**Crystals of space group P2/m that contain germanium: mean nearest-neighbour distance, density and formation energy**

Calculations with PBE in VASP give the mean nearest-neighbour distance, density and formation energy of 13 crystals of space group P2/m that contain germanium, collected in the table below. Of all the numbers in the table, only the mean atomic mass is fixed by the formula instead of calculated.

```
crystal     mean atomic mass (u)  mean nearest-neighbour distance (Å)  density (g/cm³)  formation energy (eV/atom)
Ge6Se5S                     71.9                                 2.80             5.36                       -0.21
BaZrAl4Ge4                  62.7                                 2.63             4.73                       -0.24
Zn3Pt4Ge3                  119.4                                 2.55            11.66                       -0.39
TiPd2PtGe2                 100.2                                 2.65            10.60                       -0.44
Hf4Si3Ge                   108.9                                 2.71            10.02                       -0.46
HfPd2PtGe2                 121.9                                 2.66            12.20                       -0.49
Ti4Si3Ge                    43.5                                 2.62             4.80                       -0.51
Zr4Si3Ge                    65.2                                 2.73             5.82                       -0.58
SiGe3O8                     31.2                                 1.85             5.56                       -1.84
HfGeSn2O8                   51.4                                 2.02             7.16                       -2.08
HfSi2GeO8                   36.3                                 1.84             6.28                       -2.49
HfTi2GeO8                   39.6                                 1.96             6.00                       -2.78
Zr2HfGeO8                   46.8                                 2.02             6.38                       -2.95
```

Where the formation energy is higher, the mean nearest-neighbour distance is mostly larger too. Zn3Pt4Ge3 and Zr4Si3Ge go against this tendency. Zn3Pt4Ge3 has the higher formation energy (-0.39 eV/atom against -0.58 eV/atom), yet its mean nearest-neighbour distance is smaller than that of Zr4Si3Ge: 2.55 Å compared with 2.73 Å. In the series Ti4Si3Ge -0.51 eV/atom, Zr4Si3Ge -0.58 eV/atom, Hf4Si3Ge -0.46 eV/atom, only one element changes, moving down its group, yet the formation energy neither rises nor falls all the way.

Some of these crystals exist only on paper, and calculations of this kind cannot show which of them can be made.